### Computed maximum gap near the Fermi level and outward shift of the neighbours for selected silicon vacancies in crystals that contain carbon

The table below listed the maximum gap near the Fermi level and outward shift of the neighbours of 12 silicon vacancies in crystals that contain carbon, all calculated with PBEsol in VASP 6.6.1.

| crystal | crystal structure | defect | max. gap near the Fermi level (eV) | mean outward shift of neighbours (Å) |
|---|---|---|---|---|
| Si3SnC4 | Cm | Si vacancy (site 3 of 3), cell of 31 atoms | 2.0 | 0.47 |
| ZrSiC2 | P3m1 | Si vacancy (site 2 of 2), cell of 31 atoms | 0.8 | 0.48 |
| Si5CN8 | I-4 | Si vacancy (site 2 of 2), cell of 55 atoms | 1.5 | 0.00 |
| Si5SnC6 | Cm | Si vacancy (site 1 of 5), cell of 35 atoms | 0.6 | −0.04 |
| TiSi4C5 | R3m | Si vacancy (site 1 of 4), cell of 39 atoms | 0.8 | 0.30 |
| SiC | zinc blende | Si vacancy, cell of 53 atoms | 0.4 | 0.18 |
| TiSi2C3 | P3m1 | Si vacancy (site 2 of 4), cell of 47 atoms | 0.4 | 0.42 |
| Si7SnC8 | Cm | Si vacancy (site 2 of 7), cell of 31 atoms | 1.1 | 0.45 |
| SiSn3C4 | P-43m | Si vacancy, cell of 31 atoms | 1.0 | 0.40 |
| Si4PbC5 | I-4 | Si vacancy, cell of 29 atoms | 0.8 | 0.23 |
| TiSiC2 | P6_3mc | Si vacancy, cell of 31 atoms | 0.6 | 0.62 |
| Si4SnC5 | R3m | Si vacancy (site 2 of 4), cell of 39 atoms | 0.5 | 0.26 |

Knowing the outward shift of the neighbours of a crystal in this set did not tell us much about its maximum gap near the Fermi level.